Crystals that contain tin compared by bulk modulus and minimum direct gap

This memo covers 13 crystals that contain tin. Their bulk modulus and minimum direct gap come from PBE calculations run in GPAW and are given in the table that follows.

| crystal | structure | bulk modulus (GPa) | minimum direct gap (eV) |
|---|---|---|---|
| CsKSnCl6 | F-43m | 10.1 | 2.57 |
| SnSiO4 | C222_1 | 13.0 | 2.99 |
| GeSnTeS | Cm | 28.4 | 0.42 |
| ZnSnAsP | Cc | 59.4 | 0.21 |
| Si3Ge2Sn | Imm2 | 67.6 | 0.20 |
| Si5Sn | P31m | 75.7 | 0.43 |
| SnSiO4 | F-43m | 105.3 | 2.81 |
| Cd2SnO4 | spinel | 126.5 | 0.15 |
| Cd2SnO4 | Pbam | 133.7 | 0.46 |
| GeSnO4 | I-4m2 | 153.8 | 1.62 |
| MgSnO3 | cubic perovskite | 156.4 | 1.97 |
| SiSnC2 | R3m | 158.7 | 2.12 |
| SnC3 | P-4m2 | 198.8 | 0.58 |

The bulk modulus spans a range from 10.1 GPa for CsKSnCl6 up to 198.8 GPa for SnC3. The minimum direct gap and the bulk modulus of these crystals do not follow each other in any clear way.